We calculated the density of states near the Fermi level and mean nearest-neighbour distance of 13 crystals of space group P6/mmm with r2SCAN, using VASP, and list them in the following table.

| crystal | DOS within 0.2 eV of the Fermi level (states/eV per atom) | mean nearest-neighbour distance (Å) |
|---|---|---|
| HfP2 | 0.566 | 2.5309 |
| ThCo2H2 | 0.691 | 1.9409 |
| LaNi5 | 0.706 | 2.5069 |
| LaPd5 | 0.795 | 2.7577 |
| BaAs2 | 0.462 | 2.9569 |
| SrGa2 | 0.395 | 2.8107 |
| Ta4Cu3 | 0.736 | 2.5695 |
| NbC2 | 0.435 | 2.0300 |
| LaPt5 | 0.691 | 2.7740 |
| Nb4Cu3 | 0.860 | 2.5630 |
| NaCu2 | 0.272 | 2.5624 |
| ThFe2H2 | 0.528 | 2.0340 |
| LaGe2 | 0.655 | 2.8088 |

Of all entries, BaAs2 has the largest mean nearest-neighbour distance, at 2.9569 Å, and ThCo2H2 the smallest mean nearest-neighbour distance, at 1.9409 Å. Within these crystals, the mean nearest-neighbour distance gives little guide to the density of states near the Fermi level. Nb4Cu3 and NaCu2 nearly match in mean nearest-neighbour distance (2.5630 Å, 2.5624 Å) but not in density of states near the Fermi level (0.860 states/eV per atom, 0.272 states/eV per atom).